**Minimum direct gaps of crystals of space group R-3m that contain sulfur**

This table contains 8 crystals of space group R-3m that contain sulfur. Their minimum direct gaps were computed with PBE in VASP. Prior to these calculations, the structures were relaxed with PBEsol. The mean atomic mass is not a result of the calculations but follows from the chemical formula.

```
crystal  mean atomic mass (u)  minimum direct gap (eV)
TlBiS2                    119                     0.23
Pb2SeS                    131                     0.27
Pb4SeS3                   125                     0.28
Pb5SeS4                   124                     0.28
InTlS2                     96                     1.13
AgBiS2                     95                     1.18
NaBiS2                     74                     1.64
KBiS2                      78                     1.80
```

- Values of minimum direct gap extend from 0.23 eV, calculated for TlBiS2, up to 1.80 eV, calculated for KBiS2.
- Crystals with a higher mean atomic mass tend to have a smaller minimum direct gap.
- One departure is seen for Pb4SeS3, whose mean atomic mass of 125 u is higher than the 119 u of TlBiS2, while its minimum direct gap of 0.28 eV is larger than the 0.23 eV of TlBiS2.
- The mean minimum direct gap is 0.28 eV among the 3 crystals that contain lead and 1.20 eV among the others.